For 11 point defects in crystals that contain niobium I calculated the change in volume per atom, distance to the site's neighbours and density of states near the Fermi level with r2SCAN, using VASP. The results are in the table.

```json
[
  {"crystal": "Nb2CrCo3", "crystal structure": "P6_3/mmc", "defect": "16.7% Zn", "change in volume (%)": 0.34, "mean distance to neighbours (Å)": 2.43, "DOS within 0.4 eV of the Fermi level (states/eV per atom)": 1.166},
  {"crystal": "Nb5Si3", "crystal structure": "P6_3/mcm", "defect": "5% Hf", "change in volume (%)": 0.59, "mean distance to neighbours (Å)": 2.69, "DOS within 0.4 eV of the Fermi level (states/eV per atom)": 0.681},
  {"crystal": "Nb3Au2", "crystal structure": "I4/mmm", "defect": "Mo-doped, cell of 25 atoms", "change in volume (%)": -0.64, "mean distance to neighbours (Å)": 3.01, "DOS within 0.4 eV of the Fermi level (states/eV per atom)": 0.596},
  {"crystal": "NbS", "crystal structure": "WC type", "defect": "25% Ta", "change in volume (%)": -0.34, "mean distance to neighbours (Å)": 2.52, "DOS within 0.4 eV of the Fermi level (states/eV per atom)": 0.573},
  {"crystal": "Nb2CN", "crystal structure": "Imm2", "defect": "12.5% B", "change in volume (%)": 0.71, "mean distance to neighbours (Å)": 2.27, "DOS within 0.4 eV of the Fermi level (states/eV per atom)": 0.526},
  {"crystal": "TaNbCN", "crystal structure": "P3m1", "defect": "11.1% O", "change in volume (%)": 0.08, "mean distance to neighbours (Å)": 2.29, "DOS within 0.4 eV of the Fermi level (states/eV per atom)": 0.464},
  {"crystal": "Nb2MoCN2", "crystal structure": "P-6m2", "defect": "In-doped, cell of 24 atoms", "change in volume (%)": 2.13, "mean distance to neighbours (Å)": 2.30, "DOS within 0.4 eV of the Fermi level (states/eV per atom)": 0.355},
  {"crystal": "Ta2Nb2CN3", "crystal structure": "Cm", "defect": "25% Bi", "change in volume (%)": 6.04, "mean distance to neighbours (Å)": 2.43, "DOS within 0.4 eV of the Fermi level (states/eV per atom)": 0.336},
  {"crystal": "Nb2PC", "crystal structure": "P6_3/mmc", "defect": "Ta-doped, cell of 32 atoms", "change in volume (%)": -0.09, "mean distance to neighbours (Å)": 2.21, "DOS within 0.4 eV of the Fermi level (states/eV per atom)": 0.328},
  {"crystal": "NbSiC2", "crystal structure": "P3m1", "defect": "6.25% N", "change in volume (%)": -0.74, "mean distance to neighbours (Å)": 2.01, "DOS within 0.4 eV of the Fermi level (states/eV per atom)": 0.316},
  {"crystal": "TaNbS8", "crystal structure": "P422", "defect": "6.25% Se", "change in volume (%)": 1.08, "mean distance to neighbours (Å)": 2.31, "DOS within 0.4 eV of the Fermi level (states/eV per atom)": 0.219}
]
```

As a rule in this table, a higher density of states near the Fermi level goes together with a larger distance to the site's neighbours. One pair that does not fit is Nb2CN with 12.5% B (density of states near the Fermi level 0.526 states/eV per atom, distance to the site's neighbours 2.27 Å) and Ta2Nb2CN3 with 25% Bi (density of states near the Fermi level 0.336 states/eV per atom, distance to the site's neighbours 2.43 Å). The density of states near the Fermi level of Nb2CN with 12.5% B is higher, and still its distance to the site's neighbours is smaller. Nb2CrCo3 with 16.7% Zn and Mo-doped Nb3Au2 also go against the trend: Nb2CrCo3 with 16.7% Zn has the higher density of states near the Fermi level (1.166 states/eV per atom against 0.596 states/eV per atom), yet its distance to the site's neighbours is smaller, 2.43 Å against 3.01 Å for Mo-doped Nb3Au2. Mo-doped Nb3Au2 has the largest distance to the site's neighbours in the table, 3.01 Å, and NbSiC2 with 6.25% N has the smallest distance to the site's neighbours, 2.01 Å. Mean distance to the site's neighbours: 2.25 Å for the 6 crystals that contain carbon, 2.59 Å for the others.